### Calculated ionisation energy, electron affinity and band gap for films that contain antimony

Listed below are the ionisation energy, electron affinity and band gap of 9 films that contain antimony. All values were calculated with HSE03 using VASP 6.6.1. Relaxation of the crystal structures had been carried out with PBEsol in advance.

| crystal | crystal structure | film | ionisation energy (eV) | electron affinity (eV) | band gap (eV) |
|---|---|---|---|---|---|
| CoSbO4(110) | Imma | 4.2 Å | 7.3 | 4.7 | 2.588 |
| Al3B5Sb2N10(11-20) | – | 7 Å, Sb at the surface | 5.6 | 2.6 | 2.980 |
| Al4Sb3As(010) | Cm | 4.3 Å | 5.6 | 3.6 | 1.944 |
| In3SbAs2(11-20) | P3m1 | 4.4 Å | 5.3 | 3.5 | 1.792 |
| In3Sb2P(010) | Imm2 | 20.1 Å | 4.8 | 4.1 | 0.731 |
| ZnSnSb2(110) | I-42d | 8.9 Å | 4.7 | 4.4 | 0.383 |
| In2SbAs(110) | – | 9 Å, Sb at the surface | 4.7 | 3.6 | 1.109 |
| In2SbP(110) | – | 8 Å, Sb at the surface | 4.5 | 3.6 | 0.886 |
| YbMg2Sb2(0001) | P-3m1 | 22.2 Å | 4.1 | 2.7 | 1.404 |

Where the band gap is larger, the ionisation energy is usually higher too. This does not hold for YbMg2Sb2(0001) and In3Sb2P(010). The band gap of YbMg2Sb2(0001) is larger, 1.404 eV against 0.731 eV, while its ionisation energy is lower, 4.1 eV against 4.8 eV. The largest band gap in the table is found for Al3B5Sb2N10(11-20) (2.980 eV), the smallest for ZnSnSb2(110) (0.383 eV).